The table lists the formation energies of 13 crystals that contain silver, calculated with PBEsol in VASP. The column of mean atomic mass is taken from the formula of each crystal.

\begin{tabular}{lrrr}
\hline
crystal & structure & mean atomic mass (u) & formation energy (eV/atom) \\
\hline
AgBi & NiAs type & 158.4 & 0.0621 \\
InAg2Au & P-3m1 & 131.9 & 0.0148 \\
La3Ag4Sn4 & Immm & 120.3 & -0.6333 \\
Ag8S & Immm & 99.4 & 0.1839 \\
GaAgTeSe & Fmmm & 96.0 & -0.1568 \\
CaAgSb & Pnma & 89.9 & -0.7185 \\
SrNiAgAs2 & I-4m2 & 80.8 & -0.4916 \\
InAg3O2 & Cmce & 78.4 & -0.1932 \\
NaBeAgSnSe4 & I-4 & 71.8 & -0.4919 \\
CdAg2GeS4 & Pmn2\_1 & 66.1 & -0.3477 \\
In2AgF3 & P-3m1 & 65.8 & -1.2953 \\
CaNiAgP2 & I-4m2 & 53.7 & -0.5887 \\
LiAg2F6 & P321 & 37.4 & -1.4719 \\
\hline
\end{tabular}

The formation energy and the mean atomic mass mostly rise together across the table. InAg3O2 has a higher formation energy than La3Ag4Sn4 (-0.1932 eV/atom against -0.6333 eV/atom). Its mean atomic mass, at 78.4 u, is nevertheless lower than the 120.3 u of La3Ag4Sn4. CdAg2GeS4 and CaAgSb form a further exception: CdAg2GeS4 has the higher formation energy (-0.3477 eV/atom against -0.7185 eV/atom), yet its mean atomic mass is lower than that of CaAgSb (66.1 u against 89.9 u).